For 7 crystals of space group P4_2/mnm, we calculated the refractive index at 193 nm and minimum direct gap with PBEsol as implemented in VASP 6.6.1.

```
crystal  refractive index at 193 nm  minimum direct gap (eV)
BeS                             3.8                      3.7
LiO                             2.1                      3.5
BeO                             2.0                      7.1
NaO                             1.7                      2.3
KO                              1.7                      1.8
Ta2ZnO6                         1.6                      2.8
In3Os                           0.9                      0.7
```

A larger minimum direct gap generally goes with a higher refractive index at 193 nm, although not in every case. The tendency does not hold for Ta2ZnO6 and KO. Although Ta2ZnO6 has a larger minimum direct gap, 2.8 eV compared with 1.8 eV, its refractive index at 193 nm of 1.6 is lower than the 1.7 of KO.

The series LiO 3.5 eV, NaO 2.3 eV, KO 1.8 eV replaces one element by the next one down its group. The minimum direct gap falls with each replacement. The largest minimum direct gap in the table belongs to BeO, at 7.1 eV, and the smallest minimum direct gap to In3Os, at 0.7 eV.